The table lists 9 crystals that contain carbon with their formation energy, maximum zone-centre phonon frequency without LO shift, basal-plane thermal expansion coefficient at 300 K and mean nearest-neighbour distance. All values were calculated with PET-OMAD-S in UPET 0.3.1.

```json
[
  {"crystal": "ZrHfC2 (P4/mmm)", "formation energy (eV/atom)": -0.97, "max. phonon at Γ, no LO shift (cm⁻¹)": 547.40, "basal-plane thermal expansion coefficient at 300 K (×10⁻⁶/K)": 5.5, "mean nearest-neighbour distance (Å)": 2.3197},
  {"crystal": "Hf2CN (P4/mmm)", "formation energy (eV/atom)": -1.55, "max. phonon at Γ, no LO shift (cm⁻¹)": 564.01, "basal-plane thermal expansion coefficient at 300 K (×10⁻⁶/K)": 6.8, "mean nearest-neighbour distance (Å)": 2.2753},
  {"crystal": "ZrTaC2 (P4/mmm)", "formation energy (eV/atom)": -0.85, "max. phonon at Γ, no LO shift (cm⁻¹)": 636.22, "basal-plane thermal expansion coefficient at 300 K (×10⁻⁶/K)": 6.0, "mean nearest-neighbour distance (Å)": 2.2644},
  {"crystal": "HfNbC2 (P4/mmm)", "formation energy (eV/atom)": -0.85, "max. phonon at Γ, no LO shift (cm⁻¹)": 605.33, "basal-plane thermal expansion coefficient at 300 K (×10⁻⁶/K)": 6.8, "mean nearest-neighbour distance (Å)": 2.2581},
  {"crystal": "HfTiC2 (P4/mmm)", "formation energy (eV/atom)": -0.90, "max. phonon at Γ, no LO shift (cm⁻¹)": 646.44, "basal-plane thermal expansion coefficient at 300 K (×10⁻⁶/K)": 7.0, "mean nearest-neighbour distance (Å)": 2.2313},
  {"crystal": "HfTa3C4 (P4/mmm)", "formation energy (eV/atom)": -0.79, "max. phonon at Γ, no LO shift (cm⁻¹)": 658.23, "basal-plane thermal expansion coefficient at 300 K (×10⁻⁶/K)": 5.5, "mean nearest-neighbour distance (Å)": 2.2197},
  {"crystal": "MoC (WC type)", "formation energy (eV/atom)": -0.22, "max. phonon at Γ, no LO shift (cm⁻¹)": 590.07, "basal-plane thermal expansion coefficient at 300 K (×10⁻⁶/K)": 4.3, "mean nearest-neighbour distance (Å)": 2.1812},
  {"crystal": "TiTa3C4 (P4/mmm)", "formation energy (eV/atom)": -0.80, "max. phonon at Γ, no LO shift (cm⁻¹)": 720.25, "basal-plane thermal expansion coefficient at 300 K (×10⁻⁶/K)": 6.4, "mean nearest-neighbour distance (Å)": 2.1677},
  {"crystal": "TiVC2 (P-6m2)", "formation energy (eV/atom)": -0.49, "max. phonon at Γ, no LO shift (cm⁻¹)": 708.05, "basal-plane thermal expansion coefficient at 300 K (×10⁻⁶/K)": 5.1, "mean nearest-neighbour distance (Å)": 2.0295}
]
```

The largest basal-plane thermal expansion coefficient at 300 K belongs to HfTiC2, with 7.0 ×10⁻⁶/K. The smallest basal-plane thermal expansion coefficient at 300 K belongs to MoC, with 4.3 ×10⁻⁶/K. Here formation energy and basal-plane thermal expansion coefficient at 300 K mostly move in opposite directions. A higher formation energy usually comes with a smaller basal-plane thermal expansion coefficient at 300 K. Compare HfNbC2 and ZrHfC2. HfNbC2 has the higher formation energy, −0.85 eV/atom against −0.97 eV/atom. But its basal-plane thermal expansion coefficient at 300 K, 6.8 ×10⁻⁶/K, is larger than the 5.5 ×10⁻⁶/K of ZrHfC2. Split the table in two. The 5 crystals that contain hafnium have a mean basal-plane thermal expansion coefficient at 300 K of 6.3 ×10⁻⁶/K. The others have a mean of 5.5 ×10⁻⁶/K.